Listed here are 10 crystals of four elements with their densities of states near the Fermi level. The values come from calculations with PBE, run in FLEUR. Being fixed by the formula, the mean atomic mass is listed for reference and was not calculated.

\begin{tabular}{lrr}
\hline
crystal & mean atomic mass (u) & DOS within 0.2 eV of the Fermi level (states/eV per atom) \\
\hline
Ni3Ag2AuSn2 (Pmm2) & 103.28 & 0.556 \\
AlIn2SbP2 (I4mm) & 73.39 & 0.336 \\
GaInAsN (R3m) & 68.37 & 0.275 \\
HfNb2CN2 (I4mm) & 67.39 & 0.305 \\
ZnSnPF (P4/mmm) & 58.52 & 0.378 \\
TiNbAl2Cu4 (P4/mmm) & 56.12 & 0.504 \\
CoNi3Si2Ge2 (Pm) & 54.56 & 0.304 \\
La2CrFeO6 (R-3) & 48.17 & 0.518 \\
Ti2NbMoC4 (R3m) & 41.58 & 0.392 \\
LiTi2GaO6 (P4/mmm) & 26.84 & 0.325 \\
\hline
\end{tabular}

Sorting the table by mean atomic mass does not bring the densities of states near the Fermi level into any clear order. The density of states near the Fermi level ranges from 0.275 states/eV per atom for GaInAsN to 0.556 states/eV per atom for Ni3Ag2AuSn2.